The following table gives elastic constant C33, minimum optical phonon frequency, transverse speed of sound and elastic constant C11 for 11 crystals of two elements. These are calculated values, obtained with MACE at the MACE-MPA-0 level.

| crystal | structure | C33 (GPa) | min. optical phonon at Γ (cm⁻¹) | transverse speed of sound (km/s) | C11 (GPa) |
|---|---|---|---|---|---|
| MoB2 | I4_1/amd | 570.6 | 88.7 | 4.34 | 489.5 |
| NiRh2 | P-3m1 | 434.5 | 102.3 | 3.31 | 434.5 |
| TaMo2 | CdI2 type | 377.1 | 151.3 | 2.82 | 422.5 |
| NbNi3 | P6_3/mmc | 356.1 | 112.2 | 3.27 | 366.4 |
| MnB2 | P6/mmm | 275.8 | 384.0 | 5.35 | 567.4 |
| B6Sb | R-3m | 265.6 | 140.9 | 4.54 | 327.1 |
| Co2Au3 | R-3m | 217.3 | 39.0 | 1.62 | 217.2 |
| NiSb | NiAs type | 178.1 | 120.9 | 2.60 | 185.6 |
| MnFe2 | I4/mmm | 121.0 | 88.6 | 2.83 | 246.4 |
| GeO2 | P3_221 | 102.8 | 103.7 | 2.54 | 62.6 |
| Ge3As4 | P31c | 80.1 | 27.6 | 1.73 | 58.7 |

On the whole, crystals with a higher elastic constant C33 also have a higher elastic constant C11. Compare NiRh2 with MnB2: elastic constant C33 434.5 GPa against 275.8 GPa, elastic constant C11 434.5 GPa against 567.4 GPa. Here the higher elastic constant C33 comes with a lower elastic constant C11, contrary to the tendency.

The elastic constant C11 ranges from 58.7 GPa for Ge3As4 to 567.4 GPa for MnB2. For the 3 entries that contain boron, the mean elastic constant C11 is 461.3 GPa. The remaining entries have a mean of 249.2 GPa.